Elemental crystals and their elastic constant C33, minimum optical phonon frequency and Poisson's ratio

Calculations with PET-OMat-S, run in UPET, provide the elastic constant C33, minimum optical phonon frequency and Poisson's ratio of the 9 elemental crystals listed below.

```
crystal        C33 (GPa)  min. optical phonon at Γ (cm⁻¹)  Poisson's ratio
Os (hcp)          792.62                            158.9           0.2406
Ti (hcp)          200.53                            154.5           0.2711
Mg (hcp)           56.54                            130.9           0.2410
Re (hcp)          550.07                            104.2           0.3134
Se (P3_121)        59.69                             83.5           0.1998
Hf (P6/mmm)       217.44                             49.2           0.2712
Pt (hcp)          328.98                             36.1           0.4432
Au (P6_3/mmc)     146.54                             20.7           0.4636
Ta (P6/mmm)       472.30                           -102.7           0.4042
```

The Poisson's ratio ranges from 0.1998 for Se to 0.4636 for Au. As a rule, those crystals whose minimum optical phonon frequency is higher have a Poisson's ratio that is lower. An exception is Ti compared with Se. Its minimum optical phonon frequency is higher: 154.5 cm⁻¹ versus 83.5 cm⁻¹. Its Poisson's ratio is higher: 0.2711 versus 0.1998. Imaginary frequencies are listed in the table as negative numbers by convention, and their presence shows that the structure, as considered here, is not stable.